**Calculated density of states near the Fermi level, formation energy and density for crystals that contain zirconium**

Values of density of states near the Fermi level, formation energy and density for 13 crystals that contain zirconium follow. They were calculated with BLYP in SIESTA.

```json
[
  {"crystal": "ZrRuC (P-62m)", "DOS within 0.2 eV of the Fermi level (states/eV per atom)": 0.511, "formation energy (eV/atom)": -0.34, "density (g/cm³)": 8.45},
  {"crystal": "ZrHClO (Pmm2)", "DOS within 0.2 eV of the Fermi level (states/eV per atom)": 0.683, "formation energy (eV/atom)": -1.39, "density (g/cm³)": 3.93},
  {"crystal": "CaZrP2 (R-3m)", "DOS within 0.2 eV of the Fermi level (states/eV per atom)": 0.137, "formation energy (eV/atom)": -1.39, "density (g/cm³)": 3.60},
  {"crystal": "ZrHfW2C4 (C2/m)", "DOS within 0.2 eV of the Fermi level (states/eV per atom)": 0.311, "formation energy (eV/atom)": -0.57, "density (g/cm³)": 11.92},
  {"crystal": "ZrNbW2C4 (C2/m)", "DOS within 0.2 eV of the Fermi level (states/eV per atom)": 0.292, "formation energy (eV/atom)": -0.42, "density (g/cm³)": 10.61},
  {"crystal": "CaZrBi2 (R-3m)", "DOS within 0.2 eV of the Fermi level (states/eV per atom)": 0.272, "formation energy (eV/atom)": -0.62, "density (g/cm³)": 7.11},
  {"crystal": "Zr2Rh (I4/mcm)", "DOS within 0.2 eV of the Fermi level (states/eV per atom)": 1.479, "formation energy (eV/atom)": -0.62, "density (g/cm³)": 7.61},
  {"crystal": "Sr2ZrNbO6 (P4/mmm)", "DOS within 0.2 eV of the Fermi level (states/eV per atom)": 0.274, "formation energy (eV/atom)": -3.29, "density (g/cm³)": 5.24},
  {"crystal": "CaZrSb2 (R-3m)", "DOS within 0.2 eV of the Fermi level (states/eV per atom)": 0.235, "formation energy (eV/atom)": -0.87, "density (g/cm³)": 5.19},
  {"crystal": "ZrMo3N4 (P2/m)", "DOS within 0.2 eV of the Fermi level (states/eV per atom)": 0.495, "formation energy (eV/atom)": -0.79, "density (g/cm³)": 8.12},
  {"crystal": "ZrAlW2C4 (C2/m)", "DOS within 0.2 eV of the Fermi level (states/eV per atom)": 0.326, "formation energy (eV/atom)": -0.26, "density (g/cm³)": 9.81},
  {"crystal": "ZrTiW2C4 (C2/m)", "DOS within 0.2 eV of the Fermi level (states/eV per atom)": 0.338, "formation energy (eV/atom)": -0.55, "density (g/cm³)": 10.06},
  {"crystal": "SrZrNi2Sb2 (R3m)", "DOS within 0.2 eV of the Fermi level (states/eV per atom)": 0.221, "formation energy (eV/atom)": -0.61, "density (g/cm³)": 6.34}
]
```

Where the density is higher, the formation energy is mostly higher as well. Compared with ZrRuC, ZrHfW2C4 has the higher density (11.92 g/cm³ against 8.45 g/cm³), yet its formation energy of −0.57 eV/atom is lower than the −0.34 eV/atom of ZrRuC. Another exception: ZrMo3N4 exceeds SrZrNi2Sb2 in density (8.12 g/cm³ against 6.34 g/cm³), while its formation energy of −0.79 eV/atom is lower than the −0.61 eV/atom of SrZrNi2Sb2. For Sr2ZrNbO6 the density is 5.24 g/cm³ and the formation energy −3.29 eV/atom, for CaZrSb2 they are 5.19 g/cm³ and −0.87 eV/atom. Similar density, clearly different formation energy. The formation energy is highest for ZrAlW2C4 (−0.26 eV/atom) and lowest for Sr2ZrNbO6 (−3.29 eV/atom).